Films with (11-20) faces: band gap and surface energy

Here we list band gap and surface energy for 18 films with (11-20) faces. The calculations used PBEsol and were run in the unnamed code.

| crystal | crystal structure | film | band gap (eV) | surface energy (J/m²) |
|---|---|---|---|---|
| AlInAs2(11-20) | R3m | 8.3 Å | 1.14 | 0.624 |
| ZnSe(11-20) | R3m | 4.0 Å | 2.59 | 0.328 |
| Zn2BeSe2S(11-20) | P3m1 | 7.6 Å | 2.50 | 0.316 |
| GaIn4P5(11-20) | R3m | 6.1 Å | 0.53 | 0.734 |
| Sc4GaPt3(11-20) | R-3m | 9.3 Å | 0.00 | 1.302 |
| CuSiAsS(11-20) | R3m | 7.5 Å | 0.42 | 0.625 |
| AlCu(11-20) | R-3m | 5.5 Å | 0.00 | 1.364 |
| HgCdTe2(11-20) | P3m1 | 4.6 Å | 1.93 | 0.172 |
| KYF4(11-20) | R-3m | 8.1 Å | 6.52 | 0.393 |
| GaAlP2(11-20) | R3m | 9.6 Å | 0.89 | 0.949 |
| In5P3N2(11-20) | R3m | 5.8 Å | 0.52 | 0.674 |
| CdSnSb2(11-20) | R3m | 6.9 Å | 0.00 | 0.417 |
| MgAu2Sn2Pb(11-20) | R3m | 9.2 Å | 0.00 | 0.707 |
| CdGeAsP(11-20) | R3m | 4.1 Å | 1.06 | 0.278 |
| In2AsP(11-20) | R3m | 10.6 Å | 0.86 | 0.603 |
| Ti2CN(11-20) | R-3m | 9.0 Å | 0.00 | 3.520 |
| ScCu2N2Cl(11-20) | P-6m2 | 7.9 Å | 0.00 | 0.640 |
| Li2SnN2(11-20) | P-3m1 | 4.9 Å | 0.51 | 1.626 |

Among these crystals, the surface energy of Ti2CN(11-20) is highest, at 3.520 J/m². The surface energy of HgCdTe2(11-20) is lowest, at 0.172 J/m². Crystals with a higher surface energy mostly have a smaller band gap. There are exceptions. GaAlP2(11-20) is an exception. Its surface energy is higher than that of CdSnSb2(11-20) (0.949 J/m² against 0.417 J/m²). Yet its band gap is larger: 0.89 eV against 0.00 eV. Mean surface energy: 1.615 J/m² for the 4 crystals that contain nitrogen, 0.629 J/m² for the others.